For 16 crystals of space group R-3m, the table lists c-axis lattice thermal conductivity at 300 K, mean nearest-neighbour distance and minimum direct gap. These are calculated values, obtained with PBEsol in GPAW.

```
crystal  c-axis lattice thermal conductivity at 300 K (W/(m K))  mean nearest-neighbour distance (Å)  minimum direct gap (eV)
Ba2PI                                                      1.19                                3.292                      1.1
NaLaSe2                                                    1.23                                3.006                      2.6
Ca2AsBr                                                    1.25                                2.947                      1.5
RbBiSe2                                                    1.26                                3.065                      1.4
Ca2AsI                                                     1.28                                3.006                      1.7
RbBiS2                                                     1.52                                2.951                      1.6
NaInS2                                                     1.71                                2.691                      2.0
KLaS2                                                      1.89                                2.966                      2.7
CsScSe2                                                    2.06                                2.916                      1.9
Sr2BrN                                                     2.26                                2.765                      1.9
RbScS2                                                     3.61                                2.755                      2.4
NaCoO2                                                    14.05                                2.028                      0.9
B6As                                                     113.38                                1.781                      2.7
GeC                                                      120.90                                1.779                      1.6
B                                                        167.55                                1.720                      1.7
BP                                                       311.34                                1.861                      2.3
```

The c-axis lattice thermal conductivity at 300 K ranges from 1.19 W/(m K) for Ba2PI up to 311.34 W/(m K) for BP. In most cases a higher c-axis lattice thermal conductivity at 300 K goes with a smaller mean nearest-neighbour distance, although there are exceptions. Ca2AsI has a higher c-axis lattice thermal conductivity at 300 K than Ca2AsBr (1.28 W/(m K) against 1.25 W/(m K)), but its mean nearest-neighbour distance, 3.006 Å, is larger than that of Ca2AsBr, 2.947 Å. Split the table into the 3 crystals that contain boron and the rest, and the mean c-axis lattice thermal conductivity at 300 K is 197.42 W/(m K) in the first group and 11.86 W/(m K) in the second.